# Comparing point defects in crystals that contain tantalum by maximum gap near the Fermi level and maximum atomic spin moment

Here are 11 point defects in crystals that contain tantalum with their maximum gap near the Fermi level and maximum atomic spin moment. Every value comes from an LDA calculation run in VASP. These calculations start from structures that had already been relaxed with another method, r2SCAN.

| crystal | crystal structure | defect | max. gap near the Fermi level (eV) | max. spin moment of an atom (μB) |
|---|---|---|---|---|
| Ta3NbN4O4 | Cm | 25% C | 1.164 | 0.235 |
| ScTaO4 | P2/c | 25% Hf | 3.974 | 0.105 |
| KTaO3 | cubic perovskite | Ta vacancy, cell of 39 atoms | 1.609 | 0.475 |
| Li2TaNbO6 | R3 | Sn-doped, cell of 40 atoms | 3.419 | 0.151 |
| TaInO4 | P2/c | Ge-doped, cell of 24 atoms | 3.103 | 0.248 |
| TaGa2SbO8 | Cmmm | Ga vacancy, cell of 23 atoms | 1.601 | 0.576 |
| LaTaO4 | Cmc2_1 | Ba-doped, cell of 24 atoms | 3.108 | 0.326 |
| TaNbAl2O8 | Pnc2 | W-doped, cell of 48 atoms | 2.509 | 0.617 |
| Ta2O5 | Cmmm | Pd-doped, cell of 28 atoms | 0.851 | 0.198 |
| Y2TaNbO8 | C2 | Br-doped, cell of 24 atoms | 3.061 | 0.667 |
| K3TaO8 | I-42m | Sr-doped, cell of 24 atoms | 1.581 | 0.108 |

Whatever the maximum atomic spin moment, the maximum gap near the Fermi level seems to go its own way in this table. Of all the crystals here, ScTaO4 with 25% Hf has the largest maximum gap near the Fermi level (3.974 eV) and Pd-doped Ta2O5 the smallest (0.851 eV).